## Calculated ionisation energy and electron affinity of films that contain oxygen

This table holds ionisation energy and electron affinity of 7 films that contain oxygen, all worked out by calculation in the unnamed code with r2SCAN+D3(BJ)-ATM. The structures used here were relaxed in advance at the PBEsol level.

```
crystal,crystal structure,film,ionisation energy (eV),electron affinity (eV)
Gd2O3(0001),–,"12 Å, O at the surface",6.1,1.926
BaScIO2(100),Cmcm,6.0 Å,6.2,3.530
AlAsN2O(010),Cc,11.6 Å,6.6,3.977
ZnCuO2(110),Pmma,7.9 Å,4.7,4.639
Gd2SeO2(0001),–,"12 Å, Se at the surface",6.6,5.399
SnSiO4(100),P-42_1m,8.9 Å,8.0,5.439
TiVO4(100),P-42_1m,9.1 Å,5.8,5.453
```

No clear pattern links the ionisation energy to the electron affinity among these crystals. At the top of the range in electron affinity stands TiVO4(100), with 5.453 eV. At the bottom stands Gd2O3(0001), with 1.926 eV. For SnSiO4(100) and TiVO4(100) the electron affinity is nearly equal, 5.439 eV against 5.453 eV, whilst the ionisation energy is 8.0 eV against 5.8 eV.